We ran PBE calculations in the unnamed plane-wave code for 18 crystals of space group Cm, and the table gives their effective electron mass and mean nearest-neighbour distance. Do not count the mean atomic mass among the results. You can work it out from the formula.

| crystal | mean atomic mass (u) | electron mass (mₑ) | mean nearest-neighbour distance (Å) |
|---|---|---|---|
| Mg2ZnCdO4 | 36.3 | 0.239 | 2.02 |
| Cd7HgSe2S6 | 83.6 | 0.084 | 2.58 |
| AlGa3As2P2 | 56.0 | 0.099 | 2.41 |
| Zn2Al3GaO8 | 29.2 | 0.297 | 1.92 |
| MgZnCd4Te6 | 108.7 | 0.077 | 2.79 |
| Y2Al3BN6 | 29.5 | 0.469 | 1.84 |
| Sc2Al2InN5 | 32.9 | 0.559 | 2.09 |
| ScAl3In2N6 | 36.6 | 0.239 | 1.98 |
| Na3LiC2O6 | 16.3 | 0.665 | 1.62 |
| ScAlGa2N4 | 33.4 | 0.356 | 2.08 |
| MgZn3O4 | 35.6 | 0.208 | 1.99 |
| YSc2In3N6 | 50.6 | 0.200 | 2.30 |
| ScAlGa2In2N6 | 43.8 | 0.167 | 2.00 |
| Zn4Cd2TeSe2S3 | 72.3 | 0.096 | 2.46 |
| Zn3Hg2PbSe6 | 106.5 | 0.263 | 2.56 |
| Al2GaN3 | 27.6 | 0.261 | 1.91 |
| LaYTa2S8 | 70.5 | 0.436 | 2.46 |
| GaIn5P6 | 69.1 | 0.045 | 2.50 |

The mean atomic mass and the mean nearest-neighbour distance tend to rise together in this table. A crystal with a higher mean atomic mass will most often have a larger mean nearest-neighbour distance. A few may break the pattern. The trend does not hold for every pair. Compare ScAl3In2N6 with Sc2Al2InN5. The mean atomic mass of ScAl3In2N6 is 36.6 u, that of Sc2Al2InN5 is 32.9 u. But the mean nearest-neighbour distance of ScAl3In2N6 is smaller, at 1.98 Å against 2.09 Å. In this set, MgZnCd4Te6 has the largest mean nearest-neighbour distance: 2.79 Å. Na3LiC2O6 lies at the other end, with 1.62 Å.